Table of distance to the site's neighbours and change in volume per atom for point defects in crystals that contain silicon

The table lists the distance to the site's neighbours and change in volume per atom of 19 point defects in crystals that contain silicon, calculated with r2SCAN in VASP 6.6.1.

\begin{tabular}{lrrrr}
\hline
crystal & crystal structure & defect & mean distance to neighbours (Å) & change in volume (\%) \\
\hline
ZrTiSi2Ge2 & P2 & 25\% Hf & 2.8405 & 1.4 \\
TiVSiGe & Pmm2 & 25\% In & 2.8291 & 4.2 \\
Hf3Si2 & P4/mbm & Zr-doped, cell of 30 atoms & 2.7779 & 0.3 \\
V3Si & Pm-3n & 16.7\% Cr & 2.6950 & -2.4 \\
Si & C2/m & Bi-doped, cell of 32 atoms & 2.6843 & 2.5 \\
SiSn & P-3m1 & 6.25\% P & 2.6322 & 0.3 \\
TiCoNiSi6 & P3m1 & 16.7\% Ga & 2.5811 & 2.7 \\
CoNi2PtSi4 & P2\_1/m & 6.25\% Zn & 2.5694 & 0.3 \\
Si6GeSn4C & Pm & 8.33\% Al & 2.4517 & 0.9 \\
Si7Ge5 & Cm & 7.14\% Al & 2.4511 & 1.0 \\
Si3Ge & P3m1 & 11.1\% Ga & 2.4330 & 1.2 \\
Si5Ge2Sn & P3m1 & Ga-doped, cell of 32 atoms & 2.3910 & -0.1 \\
Si7Ge2C3 & Cm & As-doped, cell of 36 atoms & 2.3677 & 0.2 \\
HfSi2N4 & Imma & 12.5\% Sb & 2.1111 & 7.4 \\
Hf2SiSnO8 & I-4m2 & Zr-doped, cell of 24 atoms & 2.0636 & 0.6 \\
SrSiO3 & cubic perovskite & Sn-doped, cell of 40 atoms & 2.0032 & 4.5 \\
SiC & P3m1 & 20\% N & 1.8684 & -1.3 \\
Si5GeN8 & Pm & Al-doped, cell of 28 atoms & 1.8238 & 1.7 \\
Si2GeSnO8 & P1 & Al-doped, cell of 24 atoms & 1.7382 & 3.0 \\
\hline
\end{tabular}

In this table, the distance to the site's neighbours and the change in volume per atom show no clear relation. A near match in distance to the site's neighbours (2.6950 Å for V3Si with 16.7% Cr, 2.6843 Å for Bi-doped Si) comes with a clear gap in change in volume per atom (-2.4 % against 2.5 %).